Results for crystals that contain magnesium: minimum direct gaps

For 11 crystals that contain magnesium, the minimum direct gaps come from calculations with WC in FLEUR. The table collects them. Before these calculations, the structures had been relaxed with r2SCAN. The mean atomic mass is not a result of the calculations. It follows from the formula.

```
crystal	mean atomic mass (u)	minimum direct gap (eV)
Mg2TeSe (R-3m)	63.8	1.3
Ba3MgNb2O9 (P-3m1)	51.1	3.0
MgZn3O4 (Cmmm)	35.6	1.3
CsMgF3 (cubic perovskite)	42.8	6.9
MgZnSe2 (R3m)	61.9	1.5
MgZn3O4 (R-3m)	35.6	1.6
Mg5ZnO6 (P4/mmm)	23.6	3.7
MgCdSe2 (R-3m)	73.7	0.8
Mg2Cd2Te3Se (Cm)	91.9	1.1
MgHfZnSnO6 (R3)	48.3	3.2
MgCdSeS (Pmm2)	61.9	1.5
```

The minimum direct gap is largest for CsMgF3 (6.9 eV) and smallest for MgCdSe2 (0.8 eV). The minimum direct gap and the mean atomic mass tend to move in opposite directions. A larger minimum direct gap usually comes with a lower mean atomic mass. Compare Ba3MgNb2O9 with MgZn3O4 (Cmmm). The minimum direct gap is 3.0 eV for Ba3MgNb2O9 and 1.3 eV for MgZn3O4 (Cmmm). The mean atomic mass is 51.1 u for Ba3MgNb2O9 and 35.6 u for MgZn3O4 (Cmmm), so it is higher for the crystal with the larger minimum direct gap. Of the crystals in the table, 5 contain selenium. They average 1.2 eV in minimum direct gap. The remaining crystals average 3.3 eV.